### Computed density of states near the Fermi level and density for a set of crystals that contain hafnium

For each of 12 crystals that contain hafnium, the workflow calculated the density of states near the Fermi level and density with LDA, using VASP. The results are collected in the following table.

| crystal | DOS within 0.2 eV of the Fermi level (states/eV per atom) | density (g/cm³) |
|---|---|---|
| Zr2HfSe6 (P-3m1) | 0.32 | 6.955 |
| ZrHfNi2Si4 (Pm) | 0.26 | 7.582 |
| Zr2HfWSi4 (Pm) | 0.50 | 8.555 |
| HfPtSe4 (P-3m1) | 0.16 | 8.811 |
| Hf2Al3Ni (R-3m) | 0.91 | 8.865 |
| HfC (P6_3/mmc) | 0.09 | 11.120 |
| Hf3TiC4 (R-3m) | 0.15 | 11.451 |
| CaHfPt2 (Amm2) | 0.51 | 13.314 |
| Hf2Ag (I4/mmm) | 0.42 | 13.359 |
| Hf3CN2 (P-3m1) | 0.26 | 13.927 |
| HfNbW2N4 (P3m1) | 0.46 | 13.975 |
| HfTa3C4 (Pmmm) | 0.31 | 14.420 |

- The highest density in this set belongs to HfTa3C4 (14.420 g/cm³), and the lowest density belongs to Zr2HfSe6 (6.955 g/cm³).
- The values for density and density of states near the Fermi level appear unrelated in this table.
- If the crystals that contain zirconium are taken separately, their 3 values of density average 7.697 g/cm³, whereas the others average 12.138 g/cm³.
- The comparison of HfPtSe4 with Hf2Al3Ni shows that nearly equal density (8.811 g/cm³ against 8.865 g/cm³) can come with a clearly different density of states near the Fermi level (0.16 states/eV per atom against 0.91 states/eV per atom).